## Gallium-doped crystals: change in volume per atom and substitution energy

Here you will find calculated values of the change in volume per atom and substitution energy for 13 gallium-doped crystals. The calculations were done with PBEsol in Quantum ESPRESSO 7.5.

```
crystal,crystal structure,defect,change in volume (%),substitution energy (eV)
CaSiSnO5,C2/c,"Ga-doped, cell of 32 atoms",2.18,5.5
MoSiC2,P3m1,"Ga-doped, cell of 32 atoms",1.15,1.6
TaNbSi2C4,P3m1,"Ga-doped, cell of 32 atoms",1.09,0.8
Ge2SiN4,I-42d,"Ga-doped, cell of 28 atoms",0.78,0.7
MgZn3O4,I-42m,"Ga-doped, cell of 32 atoms",0.75,-0.2
AlF3,R-3c,"Ga-doped, cell of 32 atoms",0.67,3.9
HfGeO4,Cmmm,"Ga-doped, −0.8% biaxial strain in the (010) plane, cell of 24 atoms",0.26,1.2
AlNi,CsCl type,"Ga-doped, cell of 32 atoms",0.09,0.5
AlP,zinc blende,"Ga-doped, cell of 32 atoms",-0.11,0.4
CaHg,CsCl type,"Ga-doped, cell of 32 atoms",-0.39,0.3
Cd2HgSeS2,P3m1,"Ga-doped, cell of 24 atoms",-0.43,0.2
InPt3,Cu3Au type,"Ga-doped, cell of 32 atoms",-0.90,-0.2
InN,wurtzite,"Ga-doped, cell of 36 atoms",-1.65,-0.9
```

Crystals with a larger change in volume per atom mostly have a higher substitution energy as well, though not in every case. Ga-doped MgZn3O4 and Ga-doped AlP go against this tendency. The change in volume per atom of Ga-doped MgZn3O4 (0.75 %) is larger than that of Ga-doped AlP (−0.11 %), yet its substitution energy (−0.2 eV) is lower than the substitution energy of Ga-doped AlP (0.4 eV). Ga-doped CaSiSnO5 has the highest substitution energy in this set, 5.5 eV, while Ga-doped InN has the lowest, −0.9 eV. The defects are neutral, and their energies are for atoms exchanged with the pure elements.